Values of defect formation energy and maximum shift of a host atom in a set of nitrogen interstitials in crystals that contain tungsten

We calculated the defect formation energy and maximum shift of a host atom of 9 nitrogen interstitials in crystals that contain tungsten with PET-OMAD-S, using UPET, and list them in the following table.

| crystal | crystal structure | defect | defect formation energy (eV) | max. shift of a host atom (Å) |
|---|---|---|---|---|
| W2C | Pbcn | N interstitial, cell of 25 atoms | 0.74 | 0.1 |
| WC | WC type | N interstitial, −1.5% biaxial strain in the (0001) plane, cell of 37 atoms | 4.41 | 0.6 |
| WMo3N4 | P-6m2 | N interstitial, cell of 33 atoms | 2.58 | 0.5 |
| W | bcc | N interstitial, cell of 33 atoms | 0.79 | 0.3 |
| WSiGe | I4mm | N interstitial, cell of 28 atoms | 2.03 | 0.2 |
| TiW | P2_1/m | N interstitial, cell of 33 atoms | -2.88 | 0.3 |
| WN | P6_3/mmc | N interstitial, cell of 33 atoms | 4.64 | 0.7 |
| WSi2 | I4/mmm | N interstitial, cell of 28 atoms | 2.61 | 0.2 |
| RuWN2 | P3m1 | N interstitial, cell of 33 atoms | 5.06 | 0.6 |

The maximum shift of a host atom is usually larger where the defect formation energy is higher. Compared with the N interstitial in TiW, the N interstitial in WSiGe has a higher defect formation energy (2.03 eV versus -2.88 eV) and yet a smaller maximum shift of a host atom (0.2 Å versus 0.3 Å).

The same kind of exception is seen for the N interstitial in WSi2 relative to the N interstitial in W. The defect formation energy of the N interstitial in WSi2 is higher at 2.61 eV versus 0.79 eV, yet its maximum shift of a host atom of 0.2 Å is smaller than the 0.3 Å found for the N interstitial in W. A mean defect formation energy of 4.09 eV holds for the 3 crystals that contain nitrogen, compared with 1.28 eV for the remaining ones. Each defect is neutral, and its energy assumes that atoms are exchanged with the pure elements.